### Elemental crystals compared by volume per atom and density

For 6 elemental crystals we give the volume per atom and density. All values were computed with TPSS using VASP.

| crystal | structure | volume per atom (Å³) | density (g/cm³) |
|---|---|---|---|
| B | Pmmn | 8.9 | 2.02 |
| Nb | bcc | 18.0 | 8.58 |
| Au | hcp | 17.5 | 18.72 |
| Ru | hcp | 13.6 | 12.32 |
| Cu | fcc | 11.5 | 9.14 |
| Be | fcc | 7.9 | 1.90 |

Au has the highest density in the table (18.72 g/cm³) and Be the lowest (1.90 g/cm³). The volume per atom and the density tend to rise together. The tendency does not hold for Nb and Ru. Although Nb has the larger volume per atom of the two (18.0 Å³, 13.6 Å³), its density of 8.58 g/cm³ is lower than the 12.32 g/cm³ of Ru. The relation used throughout is density = 1.6605 × (mean atomic mass in u) / (volume per atom in Å³), which gives g/cm³.